Calculated bulk modulus, mean nearest-neighbour distance and Young's modulus of crystals that contain molybdenum

For 10 crystals that contain molybdenum, the table gives bulk modulus, mean nearest-neighbour distance and Young's modulus. The values come from PET-OMat-S calculations run in UPET.

| crystal | structure | bulk modulus (GPa) | mean nearest-neighbour distance (Å) | Young's modulus (GPa) |
|---|---|---|---|---|
| ScMnCoMo | P4mm | 138 | 2.59 | 170.63 |
| HfTiNbMoO8 | P2 | 166 | 1.99 | 112.03 |
| MoSi2C3 | Imm2 | 198 | 1.91 | 202.09 |
| VMoSi2C4 | P3m1 | 202 | 1.92 | 220.02 |
| MoP | WC type | 209 | 2.46 | 347.22 |
| Ta5Mo3 | P4/mmm | 212 | 2.78 | 153.25 |
| ScMoC2 | P6_3/mmc | 220 | 2.20 | 348.71 |
| ZrTi2MoC4 | C2/m | 257 | 2.18 | 422.30 |
| WMo | Cmmm | 271 | 2.75 | 334.20 |
| TaMo5N6 | P-6m2 | 348 | 2.19 | 389.78 |

- Crystals with a higher bulk modulus mostly have a higher Young's modulus as well.
- Compare Ta5Mo3 with MoSi2C3. Ta5Mo3 has the higher bulk modulus, 212 GPa against 198 GPa, and still its Young's modulus of 153.25 GPa is lower than the 202.09 GPa of MoSi2C3.
- Close in bulk modulus, at 209 GPa and 212 GPa, the crystals MoP and Ta5Mo3 are far apart in Young's modulus, at 347.22 GPa and 153.25 GPa.